This table collects 17 crystals that contain scandium. Their band gaps were calculated with Quantum ESPRESSO 7.5 at the PBEsol level. We started from structures that had been relaxed with PBE. Keep in mind that the mean atomic mass comes from the chemical formula, not from the calculations.

```
crystal     structure  mean atomic mass (u)  band gap (eV)
Sc3AlN4          R-3m                    27           0.20
YSc2N3           Immm                    37           0.00
ScN         rock salt                    29           0.00
ScB2N3           C2/m                    18           0.00
ScCo2CuS4      P4/mmm                    44           0.00
Sc4InN5        I4/mmm                    36           0.18
ScInN2         P4/mmm                    47           0.33
ScHfN2         P4/nmm                    63           0.00
ScNbSn2O6        Amm2                    47           2.28
ScIn3N4         Pm-3m                    56           0.00
Sc3Al4GaN8       R-3m                    27           1.28
Sc3GaN4          Pmm2                    33           1.05
LaScO3           Pnma                    46           3.92
Sc3TiN4         Pm-3m                    30           0.00
Y2Sc2GaN5         R3m                    41           0.37
LaScF6          P-3m1                    37           5.14
Sc4In3N7         R-3m                    44           0.47
```

The 13 crystals that contain nitrogen have a mean band gap of 0.30 eV. The others average 2.83 eV. In this table, mean atomic mass and band gap do not appear to be related in any clear way. Band gaps calculated with PBEsol are usually smaller than measured ones.